The table below lists the band gap and mean nearest-neighbour distance of 10 single layers that contain chlorine, calculated with PBEsol in VASP.

```json
[
  {"crystal": "Pb3I5Cl", "band gap (eV)": 2.518, "mean nearest-neighbour distance (Å)": 3.070},
  {"crystal": "Zr2Hf2P4ICl3", "band gap (eV)": 1.127, "mean nearest-neighbour distance (Å)": 2.572},
  {"crystal": "VSbN2Cl2", "band gap (eV)": 0.000, "mean nearest-neighbour distance (Å)": 2.229},
  {"crystal": "Zn6P3ICl2", "band gap (eV)": 0.394, "mean nearest-neighbour distance (Å)": 2.344},
  {"crystal": "TiCdBrCl5", "band gap (eV)": 1.820, "mean nearest-neighbour distance (Å)": 2.393},
  {"crystal": "NiICl", "band gap (eV)": 0.000, "mean nearest-neighbour distance (Å)": 2.496},
  {"crystal": "Ta3BrCl7", "band gap (eV)": 0.000, "mean nearest-neighbour distance (Å)": 2.469},
  {"crystal": "YCl", "band gap (eV)": 0.000, "mean nearest-neighbour distance (Å)": 2.743},
  {"crystal": "Ta3Br4Cl4", "band gap (eV)": 0.000, "mean nearest-neighbour distance (Å)": 2.509},
  {"crystal": "Zn6P3I2Cl", "band gap (eV)": 0.733, "mean nearest-neighbour distance (Å)": 2.368}
]
```

The mean nearest-neighbour distance was largest for Pb3I5Cl (3.070 Å) and smallest for VSbN2Cl2 (2.229 Å). In this table, the mean nearest-neighbour distance and the band gap showed no clear relation to each other. Although their mean nearest-neighbour distances were close, 2.393 Å for TiCdBrCl5 and 2.368 Å for Zn6P3I2Cl, the band gap differed clearly: 1.820 eV against 0.733 eV.